Here are 8 crystals of space group P4/mbm that contain platinum with their lattice parameter a, net spin moment per atom and formation energy. Every value was computed with PBE+U, and the runs were done in VASP.

| crystal | a (Å) | net moment per atom (μB) | formation energy (eV/atom) |
|---|---|---|---|
| Gd2Ga10Pt3 | 8.979 | 0.0 | -0.527 |
| Eu2Ga10PtOs2 | 8.955 | 0.0 | -0.386 |
| GdCd2Pt9 | 9.039 | 0.6 | -0.359 |
| Eu2Pt2Sn | 7.478 | 2.8 | -0.777 |
| BaGd2PtO5 | 6.683 | 1.6 | -3.020 |
| Eu2Ni4PtB3 | 8.589 | 1.4 | -0.199 |
| Gd2CdPt2 | 7.841 | 3.0 | -0.968 |
| GdMg2Pt9 | 9.022 | 0.6 | -0.539 |

There is a general tendency for a larger lattice parameter a to come with a smaller net spin moment per atom, with some exceptions. Compare GdCd2Pt9 with Gd2Ga10Pt3: the lattice parameter a is larger for GdCd2Pt9 (9.039 Å against 8.979 Å), while the net spin moment per atom is larger (0.6 μB against 0.0 μB). Gd2CdPt2 does not follow the tendency either. Its lattice parameter a of 7.841 Å is larger than the 6.683 Å of BaGd2PtO5, while its net spin moment per atom of 3.0 μB is larger than that of BaGd2PtO5, which is 1.6 μB.